Crystals of space group Immm that contain nitrogen: calculated mean nearest-neighbour distance and density

This memo covers 11 crystals of space group Immm that contain nitrogen. For each one the table gives the mean nearest-neighbour distance and density, calculated with PET-OMat-S in UPET.

| crystal | mean nearest-neighbour distance (Å) | density (g/cm³) |
|---|---|---|
| Hf2NbN3 | 2.23 | 11.9 |
| Th2CoN3 | 2.13 | 11.1 |
| Zr2HfN3 | 2.27 | 9.3 |
| HfIn2N3 | 2.29 | 9.3 |
| Zr2NbN3 | 2.26 | 7.5 |
| Nb2CrCN2 | 2.15 | 7.2 |
| HfTi4N5 | 2.13 | 7.2 |
| Ti2NbN3 | 2.12 | 6.3 |
| Y4InN5 | 2.42 | 6.2 |
| Y2ScN3 | 2.36 | 5.4 |
| Sc2AlN3 | 2.14 | 4.1 |

Density and mean nearest-neighbour distance do not appear to be related in any obvious way here. Going down the group in Ti2NbN3 2.12 Å, Zr2NbN3 2.26 Å, Hf2NbN3 2.23 Å, the mean nearest-neighbour distance shows no steady trend.